The band gaps of crystals that contain bismuth

Calculations with LDA in ABINIT 10.8.3 have given us the band gaps of 12 crystals that contain bismuth, which are set out in the table below. Before these calculations, the crystal structures had been relaxed with PBE+D3(BJ). We list the mean atomic mass only for reference, since it follows from the chemical formula and not from the calculations.

```json
[
  {"crystal": "CdHgBiF (P-6m2)", "mean atomic mass (u)": 135.2, "band gap (eV)": 0.00},
  {"crystal": "In2BiSb (P4mm)", "mean atomic mass (u)": 140.1, "band gap (eV)": 0.00},
  {"crystal": "Al2BiSb (P4mm)", "mean atomic mass (u)": 96.2, "band gap (eV)": 0.00},
  {"crystal": "BiSbTeSe2 (R3m)", "mean atomic mass (u)": 123.3, "band gap (eV)": 0.27},
  {"crystal": "Bi2S3 (R-3m)", "mean atomic mass (u)": 102.8, "band gap (eV)": 0.42},
  {"crystal": "BiF5 (I4/m)", "mean atomic mass (u)": 50.7, "band gap (eV)": 1.86},
  {"crystal": "BiClO (P4/nmm)", "mean atomic mass (u)": 86.8, "band gap (eV)": 2.51},
  {"crystal": "Tl2BiSb (P4/mmm)", "mean atomic mass (u)": 184.9, "band gap (eV)": 0.00},
  {"crystal": "BiIO (P4/nmm)", "mean atomic mass (u)": 117.3, "band gap (eV)": 1.45},
  {"crystal": "BiSbS3 (R3m)", "mean atomic mass (u)": 85.4, "band gap (eV)": 0.29},
  {"crystal": "TaBiCl8 (P2)", "mean atomic mass (u)": 67.4, "band gap (eV)": 2.22},
  {"crystal": "BiSbBr6 (R3)", "mean atomic mass (u)": 101.3, "band gap (eV)": 2.27}
]
```

In most cases, the crystals whose mean atomic mass is higher are those whose band gap is smaller. This tendency does not hold everywhere. BiClO has a higher mean atomic mass than BiF5 (86.8 u against 50.7 u), yet its band gap of 2.51 eV is larger than the 1.86 eV of BiF5. BiIO and Al2BiSb form a further exception: BiIO has the higher mean atomic mass of the two (117.3 u against 96.2 u), yet its band gap of 1.45 eV is larger than the 0.00 eV of Al2BiSb. Although the mean atomic mass of Bi2S3 (102.8 u) is very close to that of BiSbBr6 (101.3 u), the two differ clearly in band gap, with 0.42 eV against 2.27 eV. Taking the mean band gap separately, we obtain 0.47 eV for the 6 crystals that contain antimony and 1.41 eV for all others.